Below are 8 crystals of space group P4mm that contain oxygen. The columns give their electronic permittivity and longitudinal speed of sound. These values come from PBE calculations in VASP 6.6.1.

```
crystal    electronic relative permittivity  longitudinal speed of sound (km/s)
PbTiO3                                 6.15                                4.01
Sr2HfTiO6                              4.87                                6.36
RbTaO3                                 5.04                                4.80
Mg2ZnCdO4                              4.65                                5.96
TaNbP2O10                              3.99                                6.21
Sr2TiPbO6                              5.26                                4.75
Ti2SnPbO6                              6.22                                4.24
BaCaTi2O6                              5.46                                4.99
```

The electronic permittivity mostly falls as the longitudinal speed of sound grows. A few crystals may break this pattern. Sr2HfTiO6 and Mg2ZnCdO4 go against this tendency. Sr2HfTiO6 has the higher longitudinal speed of sound, 6.36 km/s against 5.96 km/s. Yet its electronic permittivity is higher, 4.87 against 4.65. Of all crystals here, Sr2HfTiO6 has the highest longitudinal speed of sound. Its value is 6.36 km/s. The lowest longitudinal speed of sound is that of PbTiO3, at 4.01 km/s. The mean longitudinal speed of sound is 4.33 km/s for the 3 crystals that contain lead. It is 5.66 km/s for the others.